Calculated shear modulus and Poisson's ratio of crystals that contain tellurium

The following table gathers calculated shear modulus and Poisson's ratio for 19 crystals that contain tellurium. The calculations were performed in UPET 0.3.1 at the PET-OMat-S level.

| crystal | structure | shear modulus (GPa) | Poisson's ratio |
|---|---|---|---|
| CsKTe3 | Cmc2_1 | 5.4 | 0.299 |
| CdAg2SiTe4 | Ama2 | 7.8 | 0.392 |
| CdSnTeSe | P3m1 | 8.2 | 0.363 |
| VAgTe2 | R-3m | 8.2 | 0.422 |
| Li2FeP2Te6 | P312 | 12.4 | 0.274 |
| K3TeF | Pm-3m | 13.2 | 0.225 |
| Mg2Cd2Te3Se | Pmm2 | 13.4 | 0.338 |
| NbVTe5 | Amm2 | 13.8 | 0.339 |
| ZnHg8Te6S3 | P31m | 14.0 | 0.337 |
| Mg4BeCdTe6 | Cm | 14.4 | 0.327 |
| Ge2Sn2TeSe3 | Cm | 14.5 | 0.290 |
| ZnCdHg3Te4Se | Cm | 15.1 | 0.317 |
| MgZn2Hg2Te5 | I-4m2 | 15.6 | 0.311 |
| InTe | NiAs type | 16.9 | 0.317 |
| NiPd5Te6 | P-3m1 | 21.2 | 0.391 |
| SnPb3Te2S2 | P4/mmm | 22.1 | 0.297 |
| Zn4CdTe2Se2S | Cm | 22.7 | 0.298 |
| Cu3TeSe | P4mm | 24.3 | 0.344 |
| ScZr5GaTe2 | Amm2 | 48.5 | 0.293 |

The Poisson's ratio is highest for VAgTe2, with 0.422, and lowest for K3TeF, with 0.225. Knowing the shear modulus of a crystal in this set would tell one little about its Poisson's ratio.